## Maximum shift of a host atom, maximum gap near the Fermi level and outward shift of the neighbours computed for point defects in crystals that contain phosphorus

For 9 point defects in crystals that contain phosphorus, the table reports maximum shift of a host atom, maximum gap near the Fermi level and outward shift of the neighbours as obtained from calculations with r2SCAN. These calculations were carried out in the unnamed code.

| crystal | crystal structure | defect | max. shift of a host atom (Å) | max. gap near the Fermi level (eV) | mean outward shift of neighbours (Å) |
|---|---|---|---|---|---|
| GaInP2 | P3m1 | P-on-In antisite, cell of 36 atoms | 0.251 | 0.4 | -0.098 |
| Ga3In4AsP6 | Cm | P-on-In antisite (site 3 of 4), cell of 28 atoms | 0.292 | 0.4 | -0.111 |
| Al2In2BiP3 | Pm | Bi-on-In antisite (next to 1 Bi and 3 P), cell of 32 atoms | 0.251 | 0.5 | 0.191 |
| Al3B2AsP4 | R3m | B-on-Al antisite (site 3 of 3), cell of 40 atoms | 0.274 | 0.5 | -0.246 |
| Ga2In4As3P3 | Cm | Ga-on-In antisite (site 3 of 4), cell of 36 atoms | 0.147 | 0.6 | -0.144 |
| BP | zinc blende | B vacancy, cell of 53 atoms | 0.021 | 0.7 | 0.021 |
| Ga2InP3 | P6_3mc | In-on-Ga antisite (site 2 of 2), cell of 36 atoms | 0.146 | 1.3 | 0.141 |
| Al2GaIn2P5 | R3m | In-on-Al antisite (site 1 of 2), cell of 30 atoms | 0.157 | 1.5 | 0.142 |
| Al5GaAs3P3 | P3m1 | Ga-on-Al antisite (site 3 of 5), cell of 48 atoms | 0.004 | 1.7 | 0.001 |

The data show a tendency for the maximum gap near the Fermi level and the maximum shift of a host atom to move in opposite directions. A crystal with a larger maximum gap near the Fermi level mostly has a smaller maximum shift of a host atom. A counterexample is found in the In-on-Al antisite in Al2GaIn2P5 and the B vacancy in BP. With 1.5 eV against 0.7 eV, the In-on-Al antisite in Al2GaIn2P5 has the larger maximum gap near the Fermi level. With 0.157 Å against 0.021 Å, its maximum shift of a host atom is still larger than that of the B vacancy in BP.